Calculated values of the maximum shift of a host atom and defect formation energy for 10 point defects in crystals that contain zirconium are summarized below. The calculations used PBEsol as implemented in Quantum ESPRESSO.

| crystal | crystal structure | defect | max. shift of a host atom (Å) | defect formation energy (eV) |
|---|---|---|---|---|
| Zr3Sn | Pm-3n | Zr-on-Sn antisite, cell of 32 atoms | 0.05 | -0.34 |
| Zr2HfTiN4 | R3m | Zr-on-Ti antisite, cell of 32 atoms | 0.06 | -0.03 |
| ZrTiN2 | R-3m | O interstitial, cell of 29 atoms | 0.28 | 0.63 |
| Zr2HfN3 | I4/mmm | H interstitial, cell of 31 atoms | 0.11 | 1.27 |
| ZrAl2 | P6_3/mmc | Zr vacancy, cell of 35 atoms | 0.11 | 1.51 |
| ZrSiS | Cmme | Si-on-S antisite, +1.6% biaxial strain in the (110) plane, cell of 24 atoms | 0.06 | 2.90 |
| ZrHf3O8 | I-42m | Zr interstitial, cell of 25 atoms | 0.22 | 3.31 |
| ZrTi2GeO8 | Pm | O vacancy (site 4 of 8), cell of 23 atoms | 1.21 | 3.82 |
| ZrSiTe | P4/nmm | Te interstitial, cell of 25 atoms | 2.24 | 4.10 |
| Zr2NiPdSn2 | R3m | Sn-on-Ni antisite, cell of 24 atoms | 0.25 | 4.15 |

Crystals with a larger maximum shift of a host atom tend to have a higher defect formation energy as well, although the trend is not strict. An example that departs from the trend is the O interstitial in ZrTiN2. Its maximum shift of a host atom of 0.28 Å lies above the 0.06 Å of the Si-on-S antisite in ZrSiS, yet its defect formation energy is lower: 0.63 eV against 2.90 eV.